Computed density and volume per atom of crystals of space group P-3m1

Here 7 crystals of space group P-3m1 are listed with density and volume per atom. These values were calculated in VASP with r2SCAN+rVV10. Unlike the other columns, the mean atomic mass follows directly from the formula.

```
crystal   mean atomic mass (u)  density (g/cm³)  volume per atom (Å³)
ZnCd2Te3                112.17              7.1                 26.24
CuI                      95.22              6.0                 26.33
LiH3O2                    6.99              1.9                  6.15
K2AuH3                   46.37              4.6                 16.71
ZnHg2Te3                141.56              9.0                 26.18
Al2SbP3                  44.77              4.2                 17.91
Al2O3                    20.39              3.0                 11.22
```

The density ranges from 1.9 g/cm³ for LiH3O2 to 9.0 g/cm³ for ZnHg2Te3. Ranking by the density gives exactly the ranking by the mean atomic mass.